We calculated band gap and ionisation energy for 15 films that contain tellurium with revTPSS, using VASP 6.6.1. The table gives the results. The underlying structures come from a prior relaxation with PBEsol.

| crystal | crystal structure | film | band gap (eV) | ionisation energy (eV) |
|---|---|---|---|---|
| GeSn2Te2Se(11-20) | P3m1 | 6.4 Å | 0.32 | 4.48 |
| Pb2TeSe(11-20) | R-3m | 8.9 Å | 1.02 | 4.76 |
| Sn2TeSe(11-20) | R-3m | 4.3 Å | 1.13 | 4.79 |
| Ge2TeS(11-20) | R3m | 8.0 Å | 0.75 | 4.80 |
| HgTe(110) | – | 12 Å, Te at the surface | 0.52 | 4.83 |
| Ge5Te2Se2S(010) | Cm | 4.0 Å | 0.96 | 4.94 |
| Zn2TeSe(110) | – | 8 Å, Te at the surface | 1.89 | 5.05 |
| CdHgTeSe(11-20) | R3m | 8.9 Å | 1.16 | 5.27 |
| BaPbTe2(110) | – | 10 Å, Pb at the surface | 0.88 | 5.33 |
| Cd2TeSe(11-20) | R3m | 8.9 Å | 1.54 | 5.52 |
| Cd3Te2S(10-10) | – | 12 Å, S at the surface | 1.29 | 5.52 |
| Cd3Te2Se(10-10) | – | 12 Å, Se at the surface | 1.39 | 5.53 |
| ZnBe3Cd2Te3Se3(10-10) | P31m | 6.1 Å | 2.17 | 5.67 |
| MgHgTeSe(11-20) | P3m1 | 6.7 Å | 1.73 | 5.71 |
| Cs2TeCl6(111) | Fm-3m | 18.1 Å | 2.77 | 6.02 |

The largest band gap is found for Cs2TeCl6(111) and the smallest band gap for GeSn2Te2Se(11-20), at 2.77 eV and 0.32 eV. Crystals with a higher ionisation energy mostly have a larger band gap. An exception: the ionisation energy of Cd3Te2S(10-10) is higher than that of Zn2TeSe(110) (5.52 eV against 5.05 eV), whereas its band gap is smaller (1.29 eV against 1.89 eV). The mean band gap is 0.68 eV for the 3 crystals that contain germanium and 1.46 eV for the remainder.